### Formation energy and mean nearest-neighbour distance in a set of crystals that contain silicon

Below are 6 crystals that contain silicon. Their formation energy and mean nearest-neighbour distance come from rSCAN calculations carried out in VASP. The mean atomic mass needs no calculation beyond the formula itself.

| crystal | structure | formation energy (eV/atom) | mean atomic mass (u) | mean nearest-neighbour distance (Å) |
|---|---|---|---|---|
| Pt7Si4 | P-6m2 | -0.406 | 134.4 | 2.435 |
| NiPtSi | half-Heusler | -0.607 | 94.0 | 2.382 |
| AuSi4 | Ccce | 0.407 | 61.9 | 2.447 |
| ZrTi2TaSi8 | Pmm2 | -0.500 | 49.4 | 2.514 |
| ZrTi2VSi8 | Pmm2 | -0.494 | 38.5 | 2.497 |
| SiP2 | Pa-3 | -0.140 | 30.0 | 2.231 |

ZrTi2TaSi8 has the largest mean nearest-neighbour distance in the table, 2.514 Å, and SiP2 the smallest, 2.231 Å. The formation energy does not follow the mean nearest-neighbour distance in any clear way here.